### Table of density of states near the Fermi level and maximum shift of a host atom for point defects in crystals that contain germanium

Listed below are 17 point defects in crystals that contain germanium. For each, the density of states near the Fermi level and maximum shift of a host atom were calculated with r2SCAN, using VASP 6.6.1.

| crystal | crystal structure | defect | DOS within 0.4 eV of the Fermi level (states/eV per atom) | max. shift of a host atom (Å) |
|---|---|---|---|---|
| Ge | Pm-3m | Ge interstitial, cell of 33 atoms | 0.400 | 0.323 |
| SiGe2C | R3m | Si-on-C antisite, cell of 28 atoms | 0.087 | 0.355 |
| Zr4Co7Ge6 | Im-3m | Co vacancy (6-fold site), cell of 33 atoms | 0.505 | 0.015 |
| GeSb2Te4 | R-3m | Te vacancy (next to 3 Ge and 3 Te), cell of 27 atoms | 0.455 | 0.249 |
| W3MoSi7Ge | Pmm2 | Ge-on-W antisite (next to 1 Ge and 9 Si), cell of 24 atoms | 0.267 | 0.082 |
| Si4GeC3 | Pm | Ge vacancy (site 2 of 2), cell of 31 atoms | 0.104 | 0.429 |
| Si3Ge2Sn2C3 | P3m1 | C-on-Si antisite (site 3 of 3), cell of 30 atoms | 0.062 | 0.298 |
| SiGe4Sn | P3m1 | Ge-on-Si antisite, cell of 24 atoms | 0.053 | 0.040 |
| Zr4GeSb7 | Pm | Sb interstitial, cell of 25 atoms | 0.371 | 2.237 |
| Si4Ge3C | R3m | Ge vacancy (site 2 of 3), cell of 31 atoms | 0.147 | 0.322 |
| Si2GeC | R3m | C-on-Ge antisite, cell of 28 atoms | 0.118 | 0.304 |
| Si4GeSn3 | P3m1 | Si vacancy (site 3 of 4), cell of 31 atoms | 0.130 | 2.035 |
| Pt4SiGe | C2/m | Si vacancy, cell of 23 atoms | 0.320 | 0.053 |
| Si2GeSnC2 | Cm | Sn-on-Ge antisite, cell of 36 atoms | 0.079 | 0.139 |
| Si4GeC | P3m1 | Ge vacancy, cell of 23 atoms | 0.182 | 0.418 |
| Y5Ge3 | P6_3/mcm | Y interstitial, cell of 33 atoms | 0.678 | 0.981 |
| Si3Ge3SnC | Pmm2 | Si-on-Sn antisite, cell of 32 atoms | 0.108 | 0.184 |

Among these crystals, the maximum shift of a host atom is largest for the Sb interstitial in Zr4GeSb7 (2.237 Å). It is smallest for the Co vacancy in Zr4Co7Ge6 (0.015 Å). No clear link between the density of states near the Fermi level and the maximum shift of a host atom appears in these data.